Computed gap between filled and empty levels, maximum atomic spin moment, substitution energy and distance to the site's neighbours for phosphorus-doped crystals that contain sulfur

In the following table, 9 phosphorus-doped crystals that contain sulfur are compared by their gap between filled and empty levels, maximum atomic spin moment, substitution energy and distance to the site's neighbours, as calculated with r2SCAN in VASP.

```json
[
  {"crystal": "Cr2S3", "crystal structure": "R-3", "defect": "P-doped, cell of 30 atoms", "gap between filled and empty levels (eV)": 0.3, "max. spin moment of an atom (μB)": 2.947, "substitution energy (eV)": 1.951, "mean distance to neighbours (Å)": 2.4151},
  {"crystal": "CsLi3S2", "crystal structure": "P-3m1", "defect": "P-doped, cell of 36 atoms", "gap between filled and empty levels (eV)": 0.0, "max. spin moment of an atom (μB)": 0.347, "substitution energy (eV)": 3.593, "mean distance to neighbours (Å)": 2.3838},
  {"crystal": "TiSn3S8", "crystal structure": "R-3m", "defect": "P-doped, cell of 24 atoms", "gap between filled and empty levels (eV)": 0.6, "max. spin moment of an atom (μB)": 0.333, "substitution energy (eV)": 2.194, "mean distance to neighbours (Å)": 2.5851},
  {"crystal": "Sn2SeS3", "crystal structure": "Imm2", "defect": "P-doped, cell of 24 atoms", "gap between filled and empty levels (eV)": 0.5, "max. spin moment of an atom (μB)": 0.318, "substitution energy (eV)": 2.183, "mean distance to neighbours (Å)": 2.5847},
  {"crystal": "ZrSn3S8", "crystal structure": "R-3m", "defect": "P-doped, cell of 24 atoms", "gap between filled and empty levels (eV)": 0.4, "max. spin moment of an atom (μB)": 0.304, "substitution energy (eV)": 2.080, "mean distance to neighbours (Å)": 2.5685},
  {"crystal": "Mg2SeS", "crystal structure": "P-4m2", "defect": "P-doped, cell of 32 atoms", "gap between filled and empty levels (eV)": 0.0, "max. spin moment of an atom (μB)": 0.300, "substitution energy (eV)": 3.321, "mean distance to neighbours (Å)": 2.5267},
  {"crystal": "KS", "crystal structure": "P-62m", "defect": "P-doped, cell of 36 atoms", "gap between filled and empty levels (eV)": 0.0, "max. spin moment of an atom (μB)": 0.287, "substitution energy (eV)": 1.960, "mean distance to neighbours (Å)": 2.1106},
  {"crystal": "HfTiS4", "crystal structure": "Pc", "defect": "P-doped, cell of 24 atoms", "gap between filled and empty levels (eV)": 0.1, "max. spin moment of an atom (μB)": 0.258, "substitution energy (eV)": 2.057, "mean distance to neighbours (Å)": 2.5254},
  {"crystal": "SrS2", "crystal structure": "I4/mcm", "defect": "P-doped, cell of 24 atoms", "gap between filled and empty levels (eV)": 0.1, "max. spin moment of an atom (μB)": 0.258, "substitution energy (eV)": 1.795, "mean distance to neighbours (Å)": 2.1010}
]
```

In most cases, a crystal with a larger gap between filled and empty levels than another also has the larger distance to the site's neighbours of the two. Against this tendency, the distance to the site's neighbours of P-doped SrS2 is smaller than that of P-doped Mg2SeS, 2.1010 Å as opposed to 2.5267 Å, even though P-doped SrS2 has the larger gap between filled and empty levels of the two (0.1 eV as opposed to 0.0 eV). A mean gap between filled and empty levels of 0.5 eV is found for the 3 crystals that contain tin, against 0.1 eV for all others in the table.